Here we collect 10 elemental crystals together with their density and volume per atom. Every value was calculated with HSE06, using the unnamed code.

| crystal | density (g/cm³) | volume per atom (Å³) |
|---|---|---|
| Pt (fcc) | 21.40 | 15.14 |
| Pt (hcp) | 21.23 | 15.26 |
| Ta (bcc) | 16.64 | 18.06 |
| Ru (hcp) | 12.72 | 13.20 |
| Pd (hcp) | 11.79 | 14.99 |
| Nb (Cccm) | 8.41 | 18.34 |
| Sn (I4_1/amd) | 7.22 | 27.31 |
| In (I4/mmm) | 7.16 | 26.64 |
| Ga (I4/mmm) | 6.27 | 18.48 |
| Ge (diamond) | 5.25 | 22.97 |

Crystals with a larger volume per atom mostly have a lower density. Pt (fcc) and Ru go against the tendency. Although the volume per atom of Pt (fcc) is larger (15.14 Å³ versus 13.20 Å³), its density is higher than that of Ru (21.40 g/cm³ versus 12.72 g/cm³). Although Pt (fcc) has the larger volume per atom, it is the denser of the two. The reason is that its atoms are heavier on average, 195.1 u against 101.1 u for Ru. A further exception is found for Pt (hcp) and Pd. The volume per atom of Pt (hcp) is larger (15.26 Å³ against 14.99 Å³), but its density of 21.23 g/cm³ is higher than the 11.79 g/cm³ of Pd. One might expect Pt (hcp) to be less dense than Pd, since each atom takes up more room. Its atoms, however, are heavier on average (195.1 u compared with 106.4 u), and this is why Pt (hcp) ends up denser. The volume per atom ranges from 13.20 Å³ for Ru up to 27.31 Å³ for Sn.